Computed maximum atomic spin moment and maximum gap near the Fermi level for a set of point defects in crystals that contain oxygen

Here you find 11 point defects in crystals that contain oxygen with their maximum atomic spin moment and maximum gap near the Fermi level, each calculated with HSE06@PBE in GPAW. You start from structures that were already relaxed with r2SCAN.

```
crystal,crystal structure,defect,max. spin moment of an atom (μB),max. gap near the Fermi level (eV)
BaZr2SnO6,Pmm2,"Au-doped, cell of 40 atoms",0.239,2.218
Si2GeSnO8,Pm,12.5% N,0.297,2.778
HfSnO4,Pmn2_1,6.25% N,0.284,2.367
KLiTa2O6,R3,"Ta vacancy (site 1 of 2), cell of 29 atoms",0.670,2.370
Y2TaNbO8,C2,"P-doped, cell of 24 atoms",0.268,1.766
BPO4,I-4,"Sn-doped, cell of 48 atoms",0.271,4.175
In2O3,R-3c,16.7% N,0.278,1.591
CsClO3,R3m,"Te-doped, cell of 35 atoms",0.137,4.700
BaSrO2,P-6m2,"N-doped, cell of 36 atoms",0.263,2.168
SiO2,P4_2/mnm,"N-doped, cell of 24 atoms",0.288,4.486
YNbO4,C2/c,3.12% N,0.243,2.792
```

The maximum gap near the Fermi level is largest for Te-doped CsClO3, at 4.700 eV, and smallest for In2O3 with 16.7% N, at 1.591 eV. The maximum atomic spin moment and the maximum gap near the Fermi level show no clear relation in this table.